**Crystals of space group R3m that contain tin: mean nearest-neighbour distance and density**

The table listed the mean nearest-neighbour distance and density of 18 crystals of space group R3m that contain tin, calculated with GFN1-xTB in tblite 0.8.0. The column of mean atomic masses was obtained from the formulas, not from the calculations.

```
crystal	mean nearest-neighbour distance (Å)	density (g/cm³)	mean atomic mass (u)
Si6SnC7	1.94	3.8	26.5
Si6GeSn3	2.46	4.0	59.7
Si7Sn	2.43	2.8	39.4
SiGe3Sn6	2.63	5.4	95.8
GeSn3	2.67	5.7	107.2
SiGe2Sn5	2.64	5.4	95.9
Ge4Sn5C	2.45	6.0	89.6
SiGe2Sn	2.51	4.8	73.0
SiGeSn3	2.59	5.2	91.4
ZrSi8SnC10	1.95	3.8	27.7
Si3GeSn4	2.59	4.7	79.0
SiGe6Sn3	2.52	5.2	82.0
Si2GeSn2	2.54	4.6	73.2
Si7SnC8	1.94	3.7	25.7
Si9Sn5	2.49	4.0	60.5
TaSi8SnC10	1.94	4.6	32.2
Si3Ge4Sn	2.47	4.2	61.7
Ge7Sn	2.50	5.2	78.4
```

No crystal in the table exceeded Ge4Sn5C in density, which came to 6.0 g/cm³, and none fell below Si7Sn, at 2.8 g/cm³. A higher mean atomic mass mostly went together with a higher density. Not every crystal followed this tendency. Si9Sn5, with a mean atomic mass of 60.5 u, had a higher mean atomic mass than TaSi8SnC10 (32.2 u), yet its density of 4.0 g/cm³ was lower than the 4.6 g/cm³ of TaSi8SnC10. The lower density of Si9Sn5 compared with TaSi8SnC10 came from the larger volume per atom of Si9Sn5, 25.216 Å³ against 11.726 Å³. This outweighed its heavier atoms. Si7Sn and Si6SnC7 likewise did not follow the tendency: with 39.4 u against 26.5 u, Si7Sn had the higher mean atomic mass, while its density was lower, at 2.8 g/cm³ against 3.8 g/cm³ for Si6SnC7. The volume per atom was 23.043 Å³ for Si7Sn and 11.546 Å³ for Si6SnC7. This difference accounted for Si7Sn being the less dense crystal despite its heavier atoms. A mean density of 5.0 g/cm³ was found for the 12 crystals that contain germanium, compared with 3.8 g/cm³ for the remainder.